### Maximum atomic spin moment and change in volume per atom for nitrogen-doped crystals

For 10 nitrogen-doped crystals, the maximum atomic spin moment and change in volume per atom were calculated in Quantum ESPRESSO 7.5 at the PBE level and are listed in the table.

| crystal | crystal structure | defect | max. spin moment of an atom (μB) | change in volume (%) |
|---|---|---|---|---|
| BaTiO3 | Amm2 | N-doped, cell of 30 atoms | 0.568 | 1.34 |
| LaYTa2O8 | P2 | N-doped, cell of 24 atoms | 0.566 | 0.75 |
| Ba2ZrTiO6 | P4mm | N-doped, cell of 40 atoms | 0.540 | 0.72 |
| HfO2 | P2_1/c | N-doped, cell of 24 atoms | 0.586 | 0.72 |
| WO3 | ReO3 type | N-doped, cell of 32 atoms | 0.498 | 0.60 |
| MgZnO2 | P-6m2 | N-doped, cell of 32 atoms | 0.368 | 0.24 |
| Mg2Zn3O5 | R3m | N-doped, cell of 30 atoms | 0.368 | 0.09 |
| Zn4SO3 | P-43m | N-doped, cell of 32 atoms | 0.326 | −0.06 |
| CdO | P4_2/mnm | N-doped, cell of 32 atoms | 0.490 | −0.22 |
| Si | diamond | N-doped, cell of 32 atoms | 0.054 | −4.10 |

N-doped BaTiO3 has the largest change in volume per atom, at 1.34 %. N-doped Si has the smallest, at −4.10 %. There is a general tendency for the change in volume per atom to be larger in crystals where the maximum atomic spin moment is larger. N-doped HfO2 and N-doped LaYTa2O8 break the pattern. N-doped HfO2 has the larger maximum atomic spin moment, 0.586 μB to 0.566 μB, but its change in volume per atom is smaller, 0.72 % to 0.75 %.